This entry collects formation energy, maximum zone-centre phonon frequency without LO shift and elastic constant C33 for 9 crystals of four elements. None of the values is measured: I calculated all of them in UPET with PET-OMAD-S.

\begin{tabular}{lrrr}
\hline
crystal & formation energy (eV/atom) & max. phonon at Γ, no LO shift (cm⁻¹) & C33 (GPa) \\
\hline
ZrTi2W3N6 (P3m1) & -1.025 & 914.40 & 641.7 \\
ZrSi4GeN8 (R3m) & -0.890 & 905.41 & 491.8 \\
Y2AlGa2N5 (I-4m2) & -1.007 & 671.53 & 181.8 \\
Ga4SbP2N (P-4m2) & -0.175 & 444.72 & 119.0 \\
BaSrIN (R3m) & -1.195 & 325.40 & 70.7 \\
Li4Ag2PbBi (R3m) & -0.325 & 309.75 & 92.1 \\
Zn6Te2SeS3 (P31m) & -0.603 & 299.77 & 118.7 \\
Hg4Te2SeS (R3m) & -0.137 & 236.49 & 75.7 \\
Ba2Cu2SbP (P-6m2) & -0.683 & 214.60 & 68.2 \\
\hline
\end{tabular}

A higher elastic constant C33 mostly goes with a higher maximum zone-centre phonon frequency without LO shift in this table. The maximum zone-centre phonon frequency without LO shift of Zn6Te2SeS3 is lower than that of BaSrIN (299.77 cm⁻¹ against 325.40 cm⁻¹), even though Zn6Te2SeS3 has the higher elastic constant C33 (118.7 GPa against 70.7 GPa).

No crystal here exceeds the elastic constant C33 of ZrTi2W3N6, which is 641.7 GPa, and none falls below that of Ba2Cu2SbP, which is 68.2 GPa. Averaged over the 5 crystals that contain nitrogen, the elastic constant C33 comes to 301.0 GPa, against 88.7 GPa for the rest.